**Results: band gaps of crystals of space group P6_3/mmc**

For 7 crystals of space group P6_3/mmc, we calculated the band gaps with WC in FLEUR MaX-R8.1, and the results are collected below. The geometries used here come from an earlier relaxation with rev-vdW-DF2. The mean atomic mass was worked out from the formula of each crystal, not from the calculations.

```
crystal  band gap (eV)  mean atomic mass (u)
GaN                1.3                    42
WS2                0.9                    83
MoTe2              0.7                   117
MoSe2              0.8                    85
WTe2               0.8                   146
MoS2               0.8                    53
BN                 3.5                    12
```

In this set, MoTe2 has the smallest band gap, at 0.7 eV, and BN the largest band gap, at 3.5 eV. On the whole, crystals with a larger band gap have a lower mean atomic mass, though the trend is not strict. Comparing WS2 and MoS2 shows an exception. The band gap is larger for WS2 (0.9 eV) than for MoS2 (0.8 eV). The mean atomic mass, however, is higher for WS2 (83 u) than for MoS2 (53 u). Of the crystals in the table, 3 contain molybdenum. Their mean band gap is 0.8 eV, while that of the others is 1.6 eV.